This table covers 8 point defects in crystals that contain molybdenum. Its columns give the density of states near the Fermi level, distance to the site's neighbours and change in volume per atom, computed with PBEsol using VASP 6.6.1.

| crystal | crystal structure | defect | DOS within 0.4 eV of the Fermi level (states/eV per atom) | mean distance to neighbours (Å) | change in volume (%) |
|---|---|---|---|---|---|
| Mo2AlN | P6_3/mmc | 25% P | 0.670 | 2.482 | 4.1 |
| W3Mo5N8 | P-6m2 | 4.17% P | 0.409 | 2.305 | 1.9 |
| TiAl6Mo | P4/mmm | Hg-doped, cell of 32 atoms | 0.402 | 2.826 | 1.3 |
| Mo2C | Pbcn | 25% B | 0.540 | 2.139 | 1.2 |
| W3Mo | I4/mmm | 25% Nb, +1% biaxial strain in the (001) plane | 0.470 | 2.753 | 0.4 |
| CeMo2Si2C | Cmmm | La-doped, +1% biaxial strain in the (110) plane, cell of 24 atoms | 0.864 | 2.715 | 0.4 |
| MoB2 | P6/mmm | 5.56% Nb | 0.471 | 2.406 | 0.3 |
| TiAl4Mo | Amm2 | 25% W, −1% biaxial strain in the (010) plane | 0.616 | 2.795 | -0.1 |

Put the change in volume per atom next to the density of states near the Fermi level. No clear pattern shows up in this set. La-doped CeMo2Si2C has the highest density of states near the Fermi level here, 0.864 states/eV per atom. Hg-doped TiAl6Mo has the lowest, 0.402 states/eV per atom.